We consider here 8 crystals of space group Pmm2, whose Fermi velocity and density of states near the Fermi level were computed with PBEsol in Elk 10.4.9 and are listed in the table that follows. The calculations start from structures that had been relaxed with PBE. The mean atomic mass is not a result of the calculations but follows directly from the chemical formula.

| crystal | mean Fermi velocity (×10⁵ m/s) | mean atomic mass (u) | DOS within 0.2 eV of the Fermi level (states/eV per atom) |
|---|---|---|---|
| AgIrW2 | 3.83 | 166.9 | 0.7 |
| GeSn2Pb | 6.17 | 129.3 | 0.2 |
| ZnPbSbP | 4.35 | 106.3 | 0.2 |
| ZrWS2 | 4.64 | 84.8 | 0.5 |
| ZrSbS2 | 3.85 | 69.3 | 0.6 |
| TiVCo2 | 2.34 | 54.2 | 1.2 |
| Nb2CN | 3.62 | 53.0 | 0.6 |
| AlBSbP | 5.86 | 47.6 | 0.3 |

Of the crystals in the table, GeSn2Pb has the highest Fermi velocity, at 6.17 ×10⁵ m/s, and TiVCo2 the lowest, at 2.34 ×10⁵ m/s. There is a general tendency for the Fermi velocity to be lower in those crystals whose density of states near the Fermi level is higher. The tendency does not hold for AlBSbP and ZnPbSbP. Although the density of states near the Fermi level of AlBSbP is higher (0.3 states/eV per atom as against 0.2 states/eV per atom), its Fermi velocity of 5.86 ×10⁵ m/s is higher than the 4.35 ×10⁵ m/s of ZnPbSbP.